### Formation energy, mean nearest-neighbour distance and net spin moment per atom across crystals that contain molybdenum

Here we have 14 crystals that contain molybdenum, and for each one the table lists the formation energy, mean nearest-neighbour distance and net spin moment per atom, all calculated with rVV10 in the unnamed code.

```
crystal              formation energy (eV/atom)  mean nearest-neighbour distance (Å)  net moment per atom (μB)
MoSe2 (Pa-3)                              −0.15                                2.627                     0.670
VMoBr6 (P-31m)                            −0.99                                2.574                     0.508
VMoCl6 (P-31m)                            −1.25                                2.409                     0.454
CoMoTeO6 (P2_12_12)                       −1.52                                1.877                     0.333
V3MoSe8 (P-6m2)                           −0.63                                2.536                     0.234
IrMoSe4 (P2/m)                            −0.19                                2.558                     0.233
VMoSe3S (P3m1)                            −0.70                                2.502                     0.155
ZrMoSe4 (P2/m)                            −0.78                                2.633                     0.104
HfMoTe2Se2 (P2/m)                         −0.57                                2.706                     0.094
ZrVMo2Se8 (P-3m1)                         −0.62                                2.607                     0.093
ReMoTe4 (P-6m2)                            0.05                                2.753                     0.085
PtMoSe4 (P2/m)                            −0.23                                2.576                     0.068
TiReMo2Te8 (Pmm2)                         −0.15                                2.759                     0.018
ReMoSe3S (P3m1)                           −0.39                                2.524                     0.000
```

- Of all the crystals here, ReMoTe4 gives the highest formation energy, 0.05 eV/atom, and CoMoTeO6 the lowest formation energy, −1.52 eV/atom.
- Most of the time, the crystal with the higher formation energy is also the one with the larger mean nearest-neighbour distance.
- One exception is IrMoSe4 against ZrMoSe4: IrMoSe4 has the higher formation energy (−0.19 eV/atom against −0.78 eV/atom), yet its mean nearest-neighbour distance is smaller, 2.558 Å against 2.633 Å.
- Look also at ReMoSe3S and VMoBr6. With −0.39 eV/atom against −0.99 eV/atom, ReMoSe3S has the higher formation energy, but its mean nearest-neighbour distance of 2.524 Å is smaller than the 2.574 Å of VMoBr6, so this pair breaks the tendency as well.
- On average, the 3 crystals that contain rhenium come to a formation energy of −0.16 eV/atom, while the remaining crystals average −0.69 eV/atom.